This table contains 10 crystals of space group Pm that contain nitrogen. Their effective hole mass and band gap were computed with PBE in VASP 6.6.1.

| crystal | hole mass (mₑ) | band gap (eV) |
|---|---|---|
| Si4GePbN8 | 1.525 | 1.43 |
| Y3Al3Sb2N8 | 1.144 | 0.58 |
| YScBN3 | 1.118 | 0.88 |
| YScAlN3 | 0.756 | 0.67 |
| YScAl4N6 | 0.626 | 1.46 |
| YScGaN3 | 0.586 | 1.07 |
| YSc3Al2N6 | 0.476 | 1.03 |
| Sc5Al3N8 | 0.430 | 0.46 |
| Ga3InN4 | 0.299 | 0.82 |
| Al2Ga6P7N | 0.230 | 0.75 |

In the present data, the effective hole mass and the band gap are not related in any evident way. In the series YScBN3 1.118 mₑ, YScAlN3 0.756 mₑ, YScGaN3 0.586 mₑ, one element is replaced by the next one down its group, and the effective hole mass falls at each step.

It is usual for PBE to give band gaps smaller than the measured values.